### Maximum gap near the Fermi level and distance to the site's neighbours of point defects in crystals that contain tellurium

So what's in the table: 8 point defects in crystals that contain tellurium, with maximum gap near the Fermi level and distance to the site's neighbours for each, worked out using WC in SIESTA.

| crystal | crystal structure | defect | max. gap near the Fermi level (eV) | mean distance to neighbours (Å) |
|---|---|---|---|---|
| Cd5Te4S | R3m | I-doped, cell of 30 atoms | 0.3 | 3.0305 |
| KLiTe | P4/nmm | 25% Co, +1.5% biaxial strain in the (001) plane | 0.5 | 2.7262 |
| ScTeI | – | 25% Sb, sheet | 0.6 | 2.8783 |
| CdTe | wurtzite | 5.56% Al | 0.7 | 2.7053 |
| Bi2Sb2Te3S3 | – | Ti-doped, sheet, cell of 20 atoms | 0.8 | 2.7409 |
| Ga2TeSe | – | 25% Sb, sheet | 0.9 | 2.7011 |
| Zn5TeSe2S2 | I-4m2 | 20% Al | 1.0 | 2.3583 |
| Na6MnTe4 | P6_3mc | 6.25% Sb | 1.1 | 2.6216 |

Na6MnTe4 with 6.25% Sb has the largest maximum gap near the Fermi level here, 1.1 eV. At the other end is I-doped Cd5Te4S, with 0.3 eV. Crystals with a larger maximum gap near the Fermi level mostly have a smaller distance to the site's neighbours. It doesn't hold for ScTeI with 25% Sb compared with KLiTe with 25% Co. Its maximum gap near the Fermi level is larger (0.6 eV against 0.5 eV), yet its distance to the site's neighbours, at 2.8783 Å, is larger than that of KLiTe with 25% Co, at 2.7262 Å.